**Calculated effective hole mass and volume per atom of crystals that contain selenium**

For 11 crystals that contain selenium, the effective hole mass and volume per atom were computed with rev-vdW-DF2, using CP2K. The results are given in the table.

| crystal | hole mass (mₑ) | volume per atom (Å³) |
|---|---|---|
| Hf5Se7S3 (Cm) | 0.26 | 23.93 |
| Ge2SeS (Pmn2_1) | 0.32 | 22.82 |
| Zr2SeS3 (Cm) | 0.40 | 23.29 |
| LiGaSe2 (I-42d) | 0.43 | 23.79 |
| SnSeS (P3m1) | 0.57 | 25.04 |
| LiZnPTe2Se2 (C2) | 0.59 | 28.09 |
| Ge4TeSe2S (Pm) | 0.68 | 25.14 |
| Bi4Se4IBr3 (Pm) | 0.76 | 31.75 |
| WMoSe2S2 (P-6m2) | 0.79 | 19.33 |
| WSeS (P3m1) | 0.95 | 19.47 |
| SiSe2 (C222_1) | 1.71 | 28.47 |

The effective hole mass and the volume per atom do not appear to be related in any clear way for these crystals.